**Mean nearest-neighbour distance, basal-plane Drude plasma energy and product of resistivity and mean free path of crystals of three elements**

Unnamed-code calculations with r2SCAN gave the mean nearest-neighbour distance, basal-plane Drude plasma energy and product of resistivity and mean free path of the 7 crystals of three elements set out in the table.

```
crystal   structure  mean nearest-neighbour distance (Å)  basal-plane Drude plasma energy (eV)  resistivity × mean free path (×10⁻¹⁶ Ω m²)
LiTiS2        P-3m1                                2.493                                   4.4                                       14.73
CaZn3Ga        I4mm                                2.642                                   6.5                                       10.21
Hf2CO           R3m                                2.098                                   2.9                                       24.43
Zr3C2N        P-3m1                                2.316                                   5.6                                       16.27
TiAlRu2      P4/mmm                                2.615                                   5.4                                       10.39
Al3PtRu2     P4/mmm                                2.566                                   6.1                                       11.71
PtRhIr2      I4/mmm                                2.724                                   8.8                                        4.08
```

Ordering the rows by rising mean nearest-neighbour distance puts them in order of falling product of resistivity and mean free path, without exception.